Results for films that contain potassium: electron affinity, ionisation energy and surface energy

Listed below are 8 films that contain potassium together with their electron affinity, ionisation energy and surface energy. These quantities were computed with PBEsol, and the calculations were run in VASP.

| crystal | crystal structure | film | electron affinity (eV) | ionisation energy (eV) | surface energy (J/m²) |
|---|---|---|---|---|---|
| K2PtCl6(110) | Fm-3m | 6.9 Å | 4.862 | 6.9 | 0.1 |
| KCSN(010) | Pbcm | 6.6 Å | 1.833 | 6.2 | 0.2 |
| CsKBr2(11-20) | P-3m1 | 7.1 Å | 1.552 | 5.4 | 0.2 |
| KNa2SbS4(001) | I-42m | 11.7 Å | 3.929 | 6.1 | 0.2 |
| KNaSe(110) | half-Heusler | 5.2 Å | 1.686 | 3.7 | 0.2 |
| K2HgO2(100) | I4/mmm | 3.9 Å | 0.891 | 2.8 | 0.3 |
| KCdSb(100) | P4/nmm | 4.8 Å | 2.382 | 2.9 | 0.4 |
| KBiS2(11-20) | R-3m | 6.1 Å | 3.429 | 4.2 | 0.6 |

Among the crystals in the table, K2PtCl6(110) has the highest ionisation energy, at 6.9 eV, and K2HgO2(100) has the lowest ionisation energy, at 2.8 eV. As a rule, though with some deviations, the crystals whose surface energy is higher are those whose ionisation energy is lower. One deviation concerns KBiS2(11-20) and K2HgO2(100). The surface energy is higher for KBiS2(11-20), at 0.6 J/m² against 0.3 J/m², but the ionisation energy of KBiS2(11-20), 4.2 eV, is higher than that of K2HgO2(100), 2.8 eV.